Calculated Poisson's ratio, elastic constant C12, Young's modulus and minimum optical phonon frequency for crystals of two elements

The table below lists the Poisson's ratio, elastic constant C12, Young's modulus and minimum optical phonon frequency of 10 crystals of two elements, all calculated with PBEsol in Quantum ESPRESSO.

```
crystal    structure  Poisson's ratio  C12 (GPa)  Young's modulus (GPa)  min. optical phonon at Γ (cm⁻¹)
SiGe3          P-4m2           0.2120      22.46                 129.22                             81.7
CdAs2         I4_122           0.3053      38.40                  52.41                             46.9
NaZn3     Cu3Au type           0.3263      39.46                  49.46                             75.1
Al3Ag          P-6m2           0.3301      62.31                  94.27                             83.3
TiAs       NiAs type           0.2713      72.81                 175.22                            190.0
LaPt2    cubic Laves           0.3080     128.72                 191.91                             59.1
Cr3Si          Pm-3n           0.2404     141.57                 417.48                            218.7
ZrN        NiAs type           0.2527     147.74                 392.63                            179.7
CoSi           P2_13           0.2757     159.22                 325.01                            200.9
ZrOs2       P6_3/mmc           0.3452     218.43                 263.49                             60.9
```

If we compare the elastic constant C12 with the Young's modulus, we find that the two rise together for the most part. ZrOs2 does not fit this tendency: its elastic constant C12 is higher than that of Cr3Si (218.43 GPa against 141.57 GPa), yet its Young's modulus is lower (263.49 GPa against 417.48 GPa).